# Crystals of space group I4/mmm that contain oxygen: lattice parameter a and band gap

This entry collects calculated values of the lattice parameter a and band gap for 8 crystals of space group I4/mmm that contain oxygen. All calculations were carried out in the unnamed code at the HISS level.

| crystal | a (Å) | band gap (eV) |
|---|---|---|
| Bi2SeO2 | 3.8586 | 1.5 |
| SiPb2O4 | 3.6628 | 2.6 |
| La2NiO4 | 5.4661 | 3.2 |
| Y2NiO4 | 5.3101 | 3.4 |
| Cd2SiO4 | 3.5092 | 3.6 |
| Lu2NiO4 | 5.2832 | 3.7 |
| Ba2GeO4 | 3.9574 | 5.3 |
| Sr2SiO4 | 3.6795 | 6.6 |

With 5.4661 Å, La2NiO4 shows the largest lattice parameter a of the set, while Cd2SiO4, with 3.5092 Å, shows the smallest. No consistent relation between the band gap and the lattice parameter a can be seen in these data. Averaged over the 3 crystals that contain nickel, the lattice parameter a is 5.3531 Å. For the others it is 3.7335 Å.